Results for crystals that contain lanthanum: mean nearest-neighbour distance, Fermi velocity and density

Listed below are the calculated mean nearest-neighbour distance, Fermi velocity and density of 9 crystals that contain lanthanum. All values come from SCAN calculations carried out in VASP.

| crystal | structure | mean nearest-neighbour distance (Å) | mean Fermi velocity (×10⁵ m/s) | density (g/cm³) |
|---|---|---|---|---|
| Li3La | Cu3Au type | 3.40 | 1.322 | 2.4 |
| Li3La | P4/mmm | 3.21 | 1.814 | 2.4 |
| Li3La | Fm-3m | 3.25 | 2.359 | 2.5 |
| Li2LaIn | Heusler | 3.07 | 4.114 | 5.0 |
| LaC2 | I4/mmm | 1.74 | 7.632 | 5.3 |
| LaSe | rock salt | 3.05 | 7.148 | 6.4 |
| LaTe | rock salt | 3.24 | 6.819 | 6.5 |
| LaO | rock salt | 2.57 | 7.364 | 7.6 |
| LaPd3 | Cu3Au type | 2.96 | 7.866 | 10.4 |

The largest mean nearest-neighbour distance in the table belongs to Li3La (Cu3Au type), at 3.40 Å, and the smallest to LaC2, at 1.74 Å. On the whole, a higher Fermi velocity goes together with a smaller mean nearest-neighbour distance in this table. The tendency does not hold for every pair. For Li3La (Fm-3m), the Fermi velocity is higher than for Li3La (P4/mmm) (2.359 ×10⁵ m/s and 1.814 ×10⁵ m/s), but the mean nearest-neighbour distance is larger (3.25 Å and 3.21 Å).